The table below covers 9 crystals with the cubic Laves structure that contain iridium. Its columns give the density and lattice parameter a. None of these values was measured. They come from PBE calculations in VASP. No calculation is behind the mean atomic mass. You can read it off the formula.

\begin{tabular}{lrrr}
\hline
crystal & density (g/cm³) & a (Å) & mean atomic mass (u) \\
\hline
V2Ir & 12.1 & 6.85 & 98.0 \\
IrMo2 & 13.5 & 7.23 & 128.0 \\
GaIr2 & 15.1 & 7.37 & 151.4 \\
ZrIr2 & 15.4 & 7.42 & 158.6 \\
CsIr2 & 13.3 & 8.04 & 172.5 \\
PtIr2 & 19.9 & 7.28 & 193.2 \\
Au2Ir & 18.2 & 7.54 & 195.4 \\
Ir2Pb & 17.4 & 7.67 & 197.2 \\
IrPb2 & 12.8 & 8.58 & 202.2 \\
\hline
\end{tabular}

The largest lattice parameter a belongs to IrPb2 (8.58 Å). The smallest lattice parameter a belongs to V2Ir (6.85 Å). Crystals with a larger lattice parameter a tend to have a higher mean atomic mass as well. The tendency does not always hold. For ZrIr2 the lattice parameter a is 7.42 Å, for PtIr2 it is 7.28 Å. The mean atomic mass of ZrIr2 is 158.6 u, which is lower than the 193.2 u of PtIr2. Also look at CsIr2 and Au2Ir. With 8.04 Å, CsIr2 has a larger lattice parameter a than Au2Ir, which has 7.54 Å. The mean atomic mass does not follow. It is 172.5 u for CsIr2 and 195.4 u for Au2Ir. So the mean atomic mass of CsIr2 is lower. IrMo2 and PtIr2 have nearly the same lattice parameter a, 7.23 Å and 7.28 Å. Their mean atomic mass differs clearly: 128.0 u against 193.2 u.